**Computed elastic constant C12, c-axis phonon-limited resistivity at 300 K and Poisson's ratio for crystals of three elements**

The table lists 9 crystals of three elements. For each crystal it gives the elastic constant C12, c-axis phonon-limited resistivity at 300 K and Poisson's ratio. All values were calculated with PBEsol in the unnamed plane-wave code.

```
crystal   structure  C12 (GPa)  c-axis phonon-limited resistivity at 300 K (μΩ cm)  Poisson's ratio
Y3Mg2Al       P-3m1         30                                               55.07             0.25
Nb3AlCu2     P4/mmm        109                                               73.42             0.32
Ni3CuSn2     P6/mmm        114                                                3.81             0.33
Ti2CuMo      P4/mmm        140                                               27.41             0.36
YPt6B2       P6/mmm        154                                                6.75             0.38
Mo2GeC        P-6m2        170                                               14.07             0.26
TaW2Mo         P4mm        184                                                3.92             0.30
Ir3Ru3W2      P-6m2        213                                               10.63             0.25
Ta3Ru2W      P4/mmm        246                                               82.12             0.34
```

Ta3Ru2W has the highest c-axis phonon-limited resistivity at 300 K in the table, at 82.12 μΩ cm. Ni3CuSn2 has the lowest, at 3.81 μΩ cm. Knowing the elastic constant C12 does not help to predict the c-axis phonon-limited resistivity at 300 K for these crystals.